# Crystals that contain magnesium: formation energy and mean nearest-neighbour distance

For 11 crystals that contain magnesium, the table gives formation energy and mean nearest-neighbour distance. The values come from SevenNet-l3i5 calculations run in SevenNet. The column of mean atomic mass is taken from the formulas alone.

| crystal | structure | mean atomic mass (u) | formation energy (eV/atom) | mean nearest-neighbour distance (Å) |
|---|---|---|---|---|
| La3Mg | Cu3Au type | 110 | -0.0548 | 3.63 |
| MgIn3 | P4/mmm | 92 | -0.0387 | 3.23 |
| Mg2ZnAu3 | P-3m1 | 117 | -0.4942 | 2.81 |
| MgGaInS4 | R3m | 48 | -0.7582 | 2.47 |
| MgZn2HgS4 | P3m1 | 60 | -0.7679 | 2.41 |
| Mg4Zn3O7 | Cm | 29 | -2.1050 | 2.13 |
| Mg2HfTiO6 | P4/mmm | 37 | -2.5416 | 2.12 |
| La2MgTiO6 | P4/mmm | 45 | -3.1639 | 2.09 |
| Mg2GeSnO4 | Pm | 38 | -1.7555 | 2.01 |
| MgTiO3 | P4mm | 24 | -2.7460 | 1.89 |
| MgZnSiO4 | I2_12_12_1 | 26 | -2.4016 | 1.75 |

- Crystals with a higher mean atomic mass mostly have a larger mean nearest-neighbour distance as well.
- Compare La2MgTiO6 with Mg4Zn3O7. La2MgTiO6 has the higher mean atomic mass, 45 u against 29 u, and still its mean nearest-neighbour distance of 2.09 Å is smaller than the 2.13 Å of Mg4Zn3O7.
- The mean nearest-neighbour distance is largest for La3Mg and smallest for MgZnSiO4, at 3.63 Å and 1.75 Å respectively.